## Calculated change in volume per atom, distance to the site's neighbours and substitution energy of point defects in crystals that contain cadmium

For 13 point defects in crystals that contain cadmium, the change in volume per atom, distance to the site's neighbours and substitution energy were calculated with SevenNet-0 using SevenNet. The results are collected in the following table.

```json
[
  {"crystal": "CsCdF3", "crystal structure": "cubic perovskite", "defect": "Ba-doped, cell of 40 atoms", "change in volume (%)": -0.50, "mean distance to neighbours (Å)": 3.0028, "substitution energy (eV)": -3.061},
  {"crystal": "MgCdC2O6", "crystal structure": "R-3", "defect": "Ca-doped, cell of 40 atoms", "change in volume (%)": 4.03, "mean distance to neighbours (Å)": 2.3142, "substitution energy (eV)": -0.855},
  {"crystal": "CdO", "crystal structure": "rock salt", "defect": "F-doped, cell of 32 atoms", "change in volume (%)": 0.76, "mean distance to neighbours (Å)": 2.4902, "substitution energy (eV)": -0.811},
  {"crystal": "Al2CdTe4", "crystal structure": "I-4", "defect": "Li-doped, cell of 35 atoms", "change in volume (%)": -0.64, "mean distance to neighbours (Å)": 2.8013, "substitution energy (eV)": -0.726},
  {"crystal": "MgCdS2", "crystal structure": "R-3m", "defect": "Al-doped, cell of 28 atoms", "change in volume (%)": -1.19, "mean distance to neighbours (Å)": 2.4980, "substitution energy (eV)": -0.705},
  {"crystal": "HgCdTe2", "crystal structure": "R3m", "defect": "Al-doped, cell of 28 atoms", "change in volume (%)": -1.11, "mean distance to neighbours (Å)": 2.6847, "substitution energy (eV)": -0.642},
  {"crystal": "MgCd4O5", "crystal structure": "C2/m", "defect": "In-doped, cell of 30 atoms", "change in volume (%)": 0.16, "mean distance to neighbours (Å)": 2.2372, "substitution energy (eV)": -0.641},
  {"crystal": "Zn3CdSeS3", "crystal structure": "P3m1", "defect": "Al-doped, +3% biaxial strain in the (0001) plane, cell of 32 atoms", "change in volume (%)": 0.15, "mean distance to neighbours (Å)": 2.3235, "substitution energy (eV)": -0.564},
  {"crystal": "CdSnS3", "crystal structure": "R-3", "defect": "Tl-doped, cell of 30 atoms", "change in volume (%)": 2.04, "mean distance to neighbours (Å)": 2.6641, "substitution energy (eV)": 0.728},
  {"crystal": "Sc6InCd", "crystal structure": "P-6m2", "defect": "Zn-doped, cell of 48 atoms", "change in volume (%)": -0.65, "mean distance to neighbours (Å)": 3.1512, "substitution energy (eV)": 0.777},
  {"crystal": "CdTe", "crystal structure": "Imm2", "defect": "Sb-doped, +1% biaxial strain in the (110) plane, cell of 32 atoms", "change in volume (%)": 0.03, "mean distance to neighbours (Å)": 2.7708, "substitution energy (eV)": 0.777},
  {"crystal": "Zn5CdO6", "crystal structure": "P3m1", "defect": "P-doped, cell of 48 atoms", "change in volume (%)": 2.28, "mean distance to neighbours (Å)": 2.2717, "substitution energy (eV)": 3.911},
  {"crystal": "AlInCdO4", "crystal structure": "R3m", "defect": "Hg-doped, +1.5% biaxial strain in the (0001) plane, cell of 28 atoms", "change in volume (%)": 0.65, "mean distance to neighbours (Å)": 2.3591, "substitution energy (eV)": 4.034}
]
```

Sorting the crystals by substitution energy does not bring out any consistent trend in the distance to the site's neighbours. No crystal in the table exceeds the substitution energy of Hg-doped AlInCdO4, which is 4.034 eV, and none falls below that of Ba-doped CsCdF3, which is −3.061 eV.

The defects considered are neutral. Their energies are given relative to the pure elements, with which atoms are exchanged.